Films with (100) faces: surface energy, work function, density of states near the Fermi level and maximum atomic spin moment

For 16 films with (100) faces, I calculated the surface energy, work function, density of states near the Fermi level and maximum atomic spin moment with PBEsol in VASP. The results are in the table below.

| crystal | crystal structure | film | surface energy (J/m²) | work function (eV) | DOS within 0.2 eV of the Fermi level (states/eV per atom) | max. spin moment of an atom (μB) |
|---|---|---|---|---|---|---|
| Ni3Pd(100) | Pmmn | 4.1 Å | 1.94 | 5.16 | 1.85 | 0.747 |
| Co6Ru(100) | C2/m | 11.7 Å | 3.12 | 4.55 | 1.52 | 1.723 |
| Co2Sb(100) | P4/nmm | 9.3 Å | 1.55 | 4.59 | 1.33 | 1.533 |
| Co4Ni(100) | C2/m | 7.1 Å | 2.83 | 4.61 | 1.13 | 1.807 |
| CoCu2(100) | C2/m | 6.1 Å | 2.17 | 5.04 | 1.13 | 1.546 |
| ThFe2Si2(100) | I4/mmm | 6.0 Å | 2.48 | 4.17 | 1.11 | 0.981 |
| CoPdGe(100) | P4/nmm | 7.1 Å | 1.84 | 4.70 | 1.06 | 1.026 |
| ThCo2As2(100) | P4/nmm | 6.2 Å | 1.54 | 3.98 | 0.94 | 0.235 |
| Mn2CuSn(100) | Ama2 | 8.6 Å | 1.42 | 4.46 | 0.79 | 3.288 |
| FeBiI(100) | Pmn2_1 | 7.5 Å | 0.53 | 4.18 | 0.72 | 2.190 |
| CdCoAs(100) | P4/nmm | 8.0 Å | 0.72 | 4.44 | 0.61 | 0.000 |
| CsFe2SiAs(100) | I4mm | 5.5 Å | 0.86 | 2.71 | 0.48 | 2.244 |
| Mn2Ga5(100) | P4/mbm | 8.7 Å | 1.34 | 4.25 | 0.47 | 2.820 |
| MgCuO2(100) | Pmn2_1 | 5.0 Å | 1.09 | 4.93 | 0.46 | 0.606 |
| CrO2(100) | P4_2/mnm | 6.6 Å | 1.18 | 6.03 | 0.41 | 2.324 |
| VWO4(100) | Cmmm | 6.6 Å | 0.93 | 4.60 | 0.35 | 1.180 |

I see no clear relation between the maximum atomic spin moment and the density of states near the Fermi level in this table. At 3.288 μB, the maximum atomic spin moment of Mn2CuSn(100) is the largest in the table. That of CdCoAs(100), at 0.000 μB, is the smallest.